### Results for crystals that contain scandium: effective electron mass, band gap and effective hole mass

The table lists effective electron mass, band gap and effective hole mass for 6 crystals that contain scandium, calculated with LDA in SIESTA. Prior to these calculations, all structures had been relaxed with PBEsol. Calculations of this type leave open whether these crystals can all be made. Some of them have so far existed only on paper.

```
crystal           electron mass (mₑ)  band gap (eV)  hole mass (mₑ)
ScAlN2 (Pna2_1)                1.322           2.44           0.831
Sc2AlGa3PN5 (P3)               0.864           2.23           0.580
Sc2GaN3 (P-3m1)                0.382           0.67           0.657
YSc3GaN5 (Cm)                  0.272           0.35           0.509
YSc4InN6 (Pm)                  0.236           0.41           0.392
ScGa5N6 (R3)                   0.216           2.33           0.551
```

ScAlN2 has the largest band gap, at 2.44 eV. YSc3GaN5 has the smallest, at 0.35 eV. The data show a tendency for effective hole mass to increase with band gap: entries with a larger band gap mostly have a larger effective hole mass. ScGa5N6 and Sc2GaN3 do not follow this tendency. ScGa5N6 has the larger band gap (2.33 eV against 0.67 eV), but its effective hole mass is smaller (0.551 mₑ against 0.657 mₑ).